## Results: mean nearest-neighbour distance, effective hole mass and effective electron mass of crystals of space group P6_3mc

Calculated values of mean nearest-neighbour distance, effective hole mass and effective electron mass are given for 12 crystals of space group P6_3mc. All calculations were carried out in VASP at the LDA level.

| crystal | mean nearest-neighbour distance (Å) | hole mass (mₑ) | electron mass (mₑ) |
|---|---|---|---|
| SnC | 2.17 | 0.253 | 0.11 |
| MgZnSe2 | 2.45 | 0.323 | 0.13 |
| NbBiC2 | 2.10 | 0.367 | 0.45 |
| ZnS | 2.30 | 0.387 | 0.17 |
| NaLi2Sb | 2.80 | 0.411 | 0.33 |
| HfTiC2 | 2.02 | 0.540 | 0.37 |
| ZrTiC2 | 2.02 | 0.572 | 0.28 |
| CdI2 | 2.95 | 0.636 | 0.38 |
| SiC | 1.88 | 0.639 | 0.36 |
| WSeS | 2.43 | 0.728 | 0.46 |
| K2SeO | 2.35 | 1.032 | 0.68 |
| TiGeC2 | 1.98 | 1.476 | 0.53 |

Of the crystals listed, CdI2 has the largest mean nearest-neighbour distance, 2.95 Å, and SiC has the smallest mean nearest-neighbour distance, 1.88 Å. For the crystals listed here, the mean nearest-neighbour distance and the effective hole mass appear to be unrelated.